This section reports volume per atom, density of states near the Fermi level and Fermi velocity of 16 crystals that contain tin, computed with PBEsol in VASP 6.6.1.

```
crystal	structure	volume per atom (Å³)	DOS within 0.2 eV of the Fermi level (states/eV per atom)	mean Fermi velocity (×10⁵ m/s)
HgSnN2	R3m	16.2	0.24	1.956
BeSnS2	P-4m2	20.9	0.26	3.674
InSnTe2	P4/mmm	30.2	0.43	6.005
CoPdSn2	P-3m1	18.0	0.57	6.242
HfPtSn	half-Heusler	22.1	0.62	6.385
SnSe	NiAs type	26.7	0.21	6.433
PdSn	NiAs type	19.8	0.47	8.106
Pd3Sn	Fm-3m	15.8	0.42	8.278
InAgSn2	P-3m1	25.5	0.39	8.971
CuPdSnBi	P3m1	20.3	0.38	9.506
AgSn	Pmmn	21.3	0.37	9.531
InCuAgSn	P3m1	20.8	0.38	9.687
CuAgPtSn	F-43m	16.0	0.33	10.006
InSn3	Fm-3m	26.3	0.58	10.702
GeSn	rock salt	23.2	0.53	13.370
AuSn	R-3m	22.3	0.41	13.514
```

No clear relation between the density of states near the Fermi level and the Fermi velocity is apparent in this table. In this table the density of states near the Fermi level is highest for HfPtSn and lowest for SnSe, with values of 0.62 states/eV per atom and 0.21 states/eV per atom.